**Calculated bulk modulus, elastic constant C13, Young's modulus and minimum optical phonon frequency of crystals that contain tantalum**

Here we look at 10 crystals that contain tantalum. For each one, the bulk modulus, elastic constant C13, Young's modulus and minimum optical phonon frequency were calculated with PET-OMat-S, using UPET.

```
crystal,structure,bulk modulus (GPa),C13 (GPa),Young's modulus (GPa),min. optical phonon at Γ (cm⁻¹)
MgTaHg6,P-6m2,65,50,43,-30.10
Ta3Co2NiSi3,P3m1,175,139,169,65.85
Ba2ScTaO6,P4/mmm,142,78,224,-110.38
Ta3NbC2N2,P3m1,222,202,112,40.91
Li2TaSbO6,R3,141,97,256,151.38
TaMo2,P4/mmm,233,156,225,77.42
Zr2TaP3,I4/mmm,148,50,182,14.21
TaW2N3,I4/mmm,285,174,224,-69.65
TaCo6W,P-6m2,243,136,318,98.86
Ba2TaAlO6,P4/mmm,153,104,247,97.19
```

In most cases, a crystal whose bulk modulus is higher also has a higher elastic constant C13. Compare Zr2TaP3 with Li2TaSbO6. Although Zr2TaP3 has the higher bulk modulus of the two (148 GPa and 141 GPa), its elastic constant C13 of 50 GPa is lower than the 97 GPa of Li2TaSbO6. The bulk modulus ranges from 65 GPa for MgTaHg6 up to 285 GPa for TaW2N3. If you spot a negative frequency among the phonons below, do not treat it as an ordinary number. It marks an imaginary frequency, which shows that this arrangement of atoms is not stable.